### Films with (100) faces that contain tellurium: mean nearest-neighbour distance and surface energy

For 9 films with (100) faces that contain tellurium, mean nearest-neighbour distance and surface energy were computed with PET-MAD-S 1.6, using UPET, and are collected below.

```
crystal,crystal structure,film,mean nearest-neighbour distance (Å),surface energy (J/m²)
MgHg4Te5(100),I-4m2,9.2 Å,2.7809,0.23
Sc2GeTe4(100),I-4m2,5.8 Å,2.7801,0.19
Zn5Te2Se3(100),Imm2,8.2 Å,2.4466,0.38
In2TeS(100),Pmn2_1,4.3 Å,2.6223,0.23
LaAlTe3(100),I-4m2,8.8 Å,2.7498,0.36
Cd4HgTe5(100),I-4,20.5 Å,2.7757,0.47
Zn5Te4Se(100),I-4,14.2 Å,2.5090,0.64
TaTe4(100),P4/mcc,19.9 Å,2.8920,0.05
InTlTe2(100),I4/mcm,12.6 Å,3.0107,0.17
```

The highest surface energy in the table belongs to Zn5Te4Se(100) (0.64 J/m²), the lowest surface energy to TaTe4(100) (0.05 J/m²). Crystals with a larger mean nearest-neighbour distance tend to have a lower surface energy, though not in every case.

Compared with In2TeS(100), Cd4HgTe5(100) has a larger mean nearest-neighbour distance, 2.7757 Å against 2.6223 Å, and nevertheless a higher surface energy, 0.47 J/m² against 0.23 J/m². Sc2GeTe4(100) and Cd4HgTe5(100) have nearly the same mean nearest-neighbour distance (2.7801 Å and 2.7757 Å), but their surface energy differs clearly: 0.19 J/m² against 0.47 J/m².